**Computed elastic constant C44 and mean nearest-neighbour distance of crystals that contain lead**

I calculated the elastic constant C44 and mean nearest-neighbour distance of 14 crystals that contain lead with PET-OMat-S in UPET 0.3.1, and the results are in the table below.

| crystal | structure | C44 (GPa) | mean nearest-neighbour distance (Å) |
|---|---|---|---|
| Si4GePbN8 | I-4 | 143 | 1.78 |
| Ti2MnPbO6 | R3 | 29 | 1.97 |
| LaTi2PbO6 | R32 | 43 | 2.11 |
| Ba3Mn4PbO12 | P-3m1 | 52 | 2.12 |
| PbTiO3 | cubic perovskite | 95 | 2.15 |
| SiGe2Pb | P-4m2 | 33 | 2.55 |
| MnCo2RuPb2 | P-3m1 | 36 | 2.67 |
| Li2ZnAg4Pb | R-3m | 12 | 2.73 |
| Mn2PbSb | P-6m2 | 50 | 2.78 |
| GePb3S4 | P4/mmm | 16 | 2.84 |
| CdPb2Te2Se | I4/mmm | 13 | 2.89 |
| TlIr2Pb2 | P-3m1 | 30 | 2.89 |
| MnFePb4Te2Se4 | P3m1 | 29 | 2.93 |
| Ag2Pb3 | P-3m1 | 9 | 3.07 |

Looking down the columns, the crystals with the larger mean nearest-neighbour distance usually have the lower elastic constant C44. This does not hold for Mn2PbSb and Ti2MnPbO6. Although Mn2PbSb has a larger mean nearest-neighbour distance, 2.78 Å against 1.97 Å, its elastic constant C44 of 50 GPa is higher than the 29 GPa of Ti2MnPbO6. Of all the crystals here, Si4GePbN8 has the highest elastic constant C44 (143 GPa), while Ag2Pb3 has the lowest (9 GPa).